## Maximum atomic spin moment and maximum gap near the Fermi level of point defects in crystals that contain oxygen

The maximum atomic spin moment and maximum gap near the Fermi level were calculated for 7 point defects in crystals that contain oxygen. The method is LDA. The program is SIESTA. All structures had been relaxed with PBEsol first. That is a different method from the one used here.

```
crystal	crystal structure	defect	max. spin moment of an atom (μB)	max. gap near the Fermi level (eV)
Al3GaO6	R3	Al vacancy (site 1 of 3), cell of 39 atoms	0.37	4.52
ZrHfO4	P-4m2	12.5% Ta, +1.2% biaxial strain in the (001) plane	0.49	3.63
SiO2	P1	Si vacancy (site 3 of 4), cell of 23 atoms	0.68	3.41
Li8TiO6	P6_3cm	F interstitial, cell of 31 atoms	0.47	2.81
Ta2O5	Cmmm	5% N	0.64	1.12
GeO2	P4_2/mnm	P-doped, cell of 24 atoms	0.62	0.59
CaCr2O4	spinel	Pt-doped, cell of 28 atoms	2.82	0.47
```

The maximum gap near the Fermi level ranges from 0.47 eV for Pt-doped CaCr2O4 to 4.52 eV for the Al vacancy in Al3GaO6. The maximum atomic spin moment and the maximum gap near the Fermi level tend to move in opposite directions. A larger maximum atomic spin moment mostly goes with a smaller maximum gap near the Fermi level. The tendency does not hold for the Si vacancy in SiO2 and P-doped GeO2. The maximum atomic spin moment of the Si vacancy in SiO2 is larger (0.68 μB, against 0.62 μB for P-doped GeO2). Its maximum gap near the Fermi level is larger (3.41 eV, against 0.59 eV).